Surface energy and mean nearest-neighbour distance of films that contain zirconium

We calculated the surface energy and mean nearest-neighbour distance of 11 films that contain zirconium with SevenNet-0, running the calculations in SevenNet 0.13.0. The table gathers the results.

| crystal | crystal structure | film | surface energy (J/m²) | mean nearest-neighbour distance (Å) |
|---|---|---|---|---|
| BaZrS3(001) | Pnma | 10.4 Å | 0.427 | 2.62 |
| Sr2ZrTiO6(100) | I4/m | 11.4 Å | 0.915 | 2.07 |
| ZrCoBi(110) | half-Heusler | 4.3 Å | 1.072 | 2.53 |
| ZrAl(11-20) | WC type | 7.7 Å | 1.491 | 2.75 |
| Zr3Hf(11-20) | P-6m2 | 4.8 Å | 1.496 | 2.94 |
| ZrAl3(100) | I4/mmm | 10.0 Å | 1.518 | 2.82 |
| Zr2NbN3(10-10) | P-3m1 | 5.5 Å | 1.826 | 2.11 |
| Zr2CO(10-10) | R-3m | 5.7 Å | 2.096 | 2.14 |
| ZrHfTiN3(11-20) | P3m1 | 6.3 Å | 2.158 | 2.06 |
| Zr3CN2(10-10) | P-3m1 | 11.3 Å | 2.202 | 2.21 |
| ZrReSi(10-10) | P-62m | 18.0 Å | 2.496 | 2.59 |

For mean nearest-neighbour distance and surface energy, this table shows no clear relation.